Mean nearest-neighbour distance and effective electron mass in crystals that contain fluorine

For 12 crystals that contain fluorine I give here the mean nearest-neighbour distance and effective electron mass. The values come from my own calculations with PBE, run in VASP.

| crystal | mean nearest-neighbour distance (Å) | electron mass (mₑ) |
|---|---|---|
| Cs4RbBr2F3 (P4/mmm) | 3.37 | 0.45 |
| CsKF2 (P4/mmm) | 2.91 | 0.49 |
| Cs2HgPbF6 (P4/mmm) | 2.54 | 0.51 |
| Cd2ClOF (Cmme) | 2.31 | 0.28 |
| LiZnAlF6 (P-31c) | 1.88 | 0.58 |
| LuSbN2F2 (P-4m2) | 2.11 | 0.25 |
| PIF4 (P4/nmm) | 1.84 | 0.53 |
| Sn3PO4F3 (R3) | 1.86 | 0.88 |
| BaMnSbF (P4/nmm) | 2.70 | 3.05 |
| YF3 (Fm-3m) | 2.42 | 0.90 |
| Sr3CdF8 (Pm-3m) | 2.46 | 0.59 |
| BaMgI2F2 (Cm) | 2.44 | 0.53 |

The mean nearest-neighbour distance does not follow the effective electron mass in any clear way here. I find the largest mean nearest-neighbour distance for Cs4RbBr2F3 and the smallest for PIF4, at 3.37 Å and 1.84 Å respectively.